Results for point defects in crystals that contain molybdenum: outward shift of the neighbours and maximum gap near the Fermi level

The following table holds results for 12 point defects in crystals that contain molybdenum, namely their outward shift of the neighbours and maximum gap near the Fermi level. These were computed with PBE+D3(BJ) in GPAW 26.7.0.

| crystal | crystal structure | defect | mean outward shift of neighbours (Å) | max. gap near the Fermi level (eV) |
|---|---|---|---|---|
| WMoSe2S2 | P-6m2 | Se vacancy, cell of 23 atoms | -0.05 | 0.34 |
| Mo2SeS3 | Pmn2_1 | Se vacancy, cell of 23 atoms | -0.05 | 0.27 |
| MoSe2 | P6_3/mmc | Se vacancy, cell of 23 atoms | -0.05 | 0.22 |
| WMo3Se2S6 | Cm | S vacancy (site 2 of 6), cell of 23 atoms | -0.03 | 0.31 |
| WMo3Te2Se3S3 | Pm | S-on-Se antisite (site 3 of 3), cell of 24 atoms | -0.02 | 0.51 |
| W3MoSe6S2 | Pm | Mo-on-W antisite (site 2 of 3), cell of 24 atoms | 0.00 | 0.77 |
| W3MoSe8 | Pmm2 | Mo-on-W antisite (site 1 of 3), cell of 24 atoms | 0.00 | 0.79 |
| WMoS4 | P-6m2 | Mo-on-W antisite, cell of 24 atoms | 0.00 | 0.78 |
| WMo3Se3S5 | P3m1 | W-on-Mo antisite (site 3 of 3), cell of 36 atoms | 0.00 | 0.59 |
| WMoSe4 | P-6m2 | W-on-Mo antisite, cell of 24 atoms | 0.00 | 0.79 |
| Mo2TeSe3 | Pmn2_1 | Te-on-Se antisite (site 2 of 3), cell of 24 atoms | 0.04 | 0.63 |
| Mo4Se7S | Pm | Se-on-Mo antisite (site 1 of 4), cell of 24 atoms | 0.09 | 0.45 |

As a general tendency, the maximum gap near the Fermi level and the outward shift of the neighbours rise together: crystals whose maximum gap near the Fermi level is larger usually have a larger outward shift of the neighbours. This does not hold for the Mo-on-W antisite in W3MoSe6S2 and the Se-on-Mo antisite in Mo4Se7S. Although the Mo-on-W antisite in W3MoSe6S2 has the larger maximum gap near the Fermi level of the two (0.77 eV against 0.45 eV), its outward shift of the neighbours is smaller, at 0.00 Å against 0.09 Å. The 8 crystals that contain tungsten have a mean maximum gap near the Fermi level of 0.61 eV, against 0.39 eV for the rest.